### Results for crystals of space group I-42d: lattice parameter c, transverse speed of sound and band gap

For this sheet I ran r2SCAN+D3(BJ) calculations in VASP on 6 crystals of space group I-42d. The table gives the resulting lattice parameter c, transverse speed of sound and band gap.

```
crystal    c (Å)  transverse speed of sound (km/s)  band gap (eV)
MgSiAs2  10.6167                             2.976            1.5
MgGeAs2  11.0379                             2.646            1.3
Si2SnC    9.7935                             4.165            0.3
MgSnAs2  11.8578                             2.370            1.1
CdSnAs2  11.9643                             2.130            0.0
Si2GeC    9.6129                             5.245            0.7
```

The transverse speed of sound is highest for Si2GeC, with 5.245 km/s, and lowest for CdSnAs2, with 2.130 km/s. The ranking by lattice parameter c is precisely the reverse of the ranking by transverse speed of sound.